**Computed lattice parameter a and density of selected crystals of space group P6_222**

Listed here are 9 crystals of space group P6_222 with their lattice parameter a and density. I obtained every value from LDA calculations run in VASP.

```
crystal,a (Å),density (g/cm³)
TiO2,5.6735,2.3
MoPb2,5.4044,13.4
MoSn2,5.1474,9.8
Mg2Ni,5.0769,3.7
NbSi2,4.7527,5.8
TaSi2,4.7467,9.3
WSi2,4.5621,10.1
VSi2,4.5026,4.8
CrSi2,4.3494,5.2
```

For these crystals, density and lattice parameter a appear unrelated.